For 6 films with (111) faces, the mean nearest-neighbour distance and surface energy were calculated with SevenNet-l3i5 using SevenNet 0.13.0. The results are tabulated below.

| crystal | crystal structure | film | mean nearest-neighbour distance (Å) | surface energy (J/m²) |
|---|---|---|---|---|
| Sr3Ca(111) | Cu3Au type | 6.8 Å | 4.08 | 0.11 |
| In2Pt(111) | antifluorite | 7.5 Å | 2.78 | 0.61 |
| FePd3(111) | Cu3Au type | 8.8 Å | 2.60 | 1.29 |
| CoSi2(111) | fluorite | 18.6 Å | 2.31 | 1.33 |
| Ni3Ge(111) | Cu3Au type | 10.2 Å | 2.49 | 1.48 |
| Co(111) | fcc | 4.0 Å | 2.35 | 2.24 |

The table showed a tendency for the mean nearest-neighbour distance to be smaller in crystals whose surface energy was higher. Ni3Ge(111) and CoSi2(111) were one exception. Although Ni3Ge(111) had the higher surface energy (1.48 J/m², against 1.33 J/m² for CoSi2(111)), its mean nearest-neighbour distance of 2.49 Å was larger than the 2.31 Å of CoSi2(111). Of the crystals in the table, Co(111) had the highest surface energy (2.24 J/m²) and Sr3Ca(111) the lowest surface energy (0.11 J/m²).